**Minimum direct gaps across crystals of space group P-4m2**

Take 11 crystals of space group P-4m2. Their minimum direct gaps were worked out with mBJ in VASP, and that is what the table shows. The starting point is a set of structures relaxed with PBE, a different method from the one behind these results. The mean atomic mass column is different from the others, since it comes straight from the formula rather than from any calculation.

```json
[
  {"crystal": "Pb2TeSe", "mean atomic mass (u)": 155.24, "minimum direct gap (eV)": 1.5},
  {"crystal": "HgZnTe2", "mean atomic mass (u)": 130.29, "minimum direct gap (eV)": 0.9},
  {"crystal": "GaInSb2", "mean atomic mass (u)": 107.02, "minimum direct gap (eV)": 0.1},
  {"crystal": "Zn2TeSe", "mean atomic mass (u)": 84.33, "minimum direct gap (eV)": 2.1},
  {"crystal": "GaInAs2", "mean atomic mass (u)": 83.60, "minimum direct gap (eV)": 0.6},
  {"crystal": "Zn2TeS", "mean atomic mass (u)": 72.60, "minimum direct gap (eV)": 2.1},
  {"crystal": "ZrHf3O8", "mean atomic mass (u)": 62.89, "minimum direct gap (eV)": 5.4},
  {"crystal": "GaInP2", "mean atomic mass (u)": 61.62, "minimum direct gap (eV)": 1.8},
  {"crystal": "ZrHfO4", "mean atomic mass (u)": 55.62, "minimum direct gap (eV)": 5.4},
  {"crystal": "TiGeO4", "mean atomic mass (u)": 30.75, "minimum direct gap (eV)": 3.7},
  {"crystal": "NbAlO4", "mean atomic mass (u)": 30.65, "minimum direct gap (eV)": 2.9}
]
```

Looking across the table, a larger minimum direct gap tends to come with a lower mean atomic mass. An exception is ZrHf3O8: its minimum direct gap is larger than that of NbAlO4 (5.4 eV against 2.9 eV), yet its mean atomic mass is higher (62.89 u against 30.65 u). Averaged over the 4 crystals that contain oxygen, the minimum direct gap is 4.4 eV. For the remaining ones it is 1.3 eV.